### Formation energy and volume per atom of crystals that contain silicon

Listed: formation energy and volume per atom of 8 crystals that contain silicon, computed with MACE-MPA-0 in MACE. The mean atomic mass column is fixed by composition and is not a result of the calculations.

```
crystal       structure  mean atomic mass (u)  formation energy (eV/atom)  volume per atom (Å³)
Ca6SiGeO2          Imm2                  37.3                      −1.588                  21.6
Si3SnO8           P-4m2                  27.6                      −2.526                  19.8
Hf3Si4GeO16          P1                  40.7                      −2.992                  17.7
ZrTiSi2            Cmmm                  48.8                      −0.543                  16.4
CoNi2SiGe5         Imm2                  63.1                      −0.195                  15.3
TaMo3Si4Ge4        I4mm                  72.6                      −0.297                  14.6
Zr3HfSi2C2           Pm                  66.5                      −0.399                  14.6
Ir3Si        Cu3Au type                 151.2                      −0.140                  14.0
```

Of all entries, Ca6SiGeO2 has the largest volume per atom (21.6 Å³) and Ir3Si the smallest (14.0 Å³). A larger volume per atom mostly goes with a lower mean atomic mass here.

The trend is not followed by Ca6SiGeO2 and Si3SnO8. The volume per atom of Ca6SiGeO2 is larger (21.6 Å³, against 19.8 Å³ for Si3SnO8), while the mean atomic mass of Ca6SiGeO2, at 37.3 u, is higher than the 27.6 u of Si3SnO8. The 3 crystals that contain oxygen have a mean volume per atom of 19.7 Å³, the others a mean of 15.0 Å³.